### Change in volume per atom, distance to the site's neighbours and maximum gap near the Fermi level calculated for point defects in crystals that contain yttrium

Listed here are 8 point defects in crystals that contain yttrium together with their change in volume per atom, distance to the site's neighbours and maximum gap near the Fermi level, which were obtained from r2SCAN calculations in the unnamed code.

| crystal | crystal structure | defect | change in volume (%) | mean distance to neighbours (Å) | max. gap near the Fermi level (eV) |
|---|---|---|---|---|---|
| Y2C3N6 | C2/m | 8.33% As | 23.9 | 1.7910 | 2.4 |
| YS2 | C2/m | Zr-doped, cell of 24 atoms | -1.8 | 2.7029 | 1.7 |
| YScIn2N4 | R-3m | Ga-doped, cell of 32 atoms | -0.7 | 2.2446 | 0.9 |
| YTaO4 | P2/c | 6.25% Se | 12.1 | 2.4739 | 3.7 |
| YSc4N5 | C2/m | 4% C | 0.5 | 2.3277 | 0.3 |
| LaYO3 | P-3m1 | Ba-doped, cell of 30 atoms | 2.8 | 2.7654 | 4.0 |
| YGaO3 | Pnma | Cd-doped, cell of 40 atoms | 2.8 | 2.1684 | 4.0 |
| YNbO4 | C2/c | 12.5% N | 1.4 | 1.9848 | 2.1 |

Crystals with a larger maximum gap near the Fermi level tend to have a larger change in volume per atom as well. An exception is Ba-doped LaYO3: its maximum gap near the Fermi level (4.0 eV) is larger than that of Y2C3N6 with 8.33% As (2.4 eV), yet its change in volume per atom, 2.8 %, is smaller than that of Y2C3N6 with 8.33% As (23.9 %). The smallest change in volume per atom is found for Zr-doped YS2 (-1.8 %), the largest change in volume per atom for Y2C3N6 with 8.33% As (23.9 %).